The following band gaps of 10 crystals that contain hafnium come from calculations I ran in GPAW 26.7.0 with HSE06@PBE. The geometries come from a prior relaxation with PBEsol. The mean atomic mass needs no calculation. I derived it from the formula of each crystal.

```
crystal            band gap (eV)  mean atomic mass (u)
ZrHf3O8 (P1)                5.77                  62.9
BaHfS3 (P4mm)               1.53                  82.4
BaHfGa2O6 (I-42m)           4.30                  55.1
HfPbO3 (I4/m)               3.39                  86.7
SrHfAl2O6 (Imm2)            5.94                  41.6
Ca2HfSnO6 (Pmm2)            4.98                  47.3
HfZn2GeO6 (R3)              4.98                  47.8
Hf2Sb2O7 (Fd-3m)            3.29                  64.8
Zr3Hf2O10 (C2/m)            5.50                  52.7
SrHfS3 (P4mm)               1.63                  72.5
```

The band gap is largest for SrHfAl2O6 and smallest for BaHfS3. I see a general tendency for the band gap to decrease as the mean atomic mass increases.

ZrHf3O8 and Ca2HfSnO6 go against this: ZrHf3O8 has the higher mean atomic mass of the two (62.9 u against 47.3 u), yet its band gap is larger (5.77 eV against 4.98 eV). I see the same kind of exception when comparing HfPbO3 with SrHfS3. The mean atomic mass of HfPbO3 is higher, 86.7 u against 72.5 u, yet the band gap of HfPbO3 is larger, 3.39 eV against 1.63 eV for SrHfS3.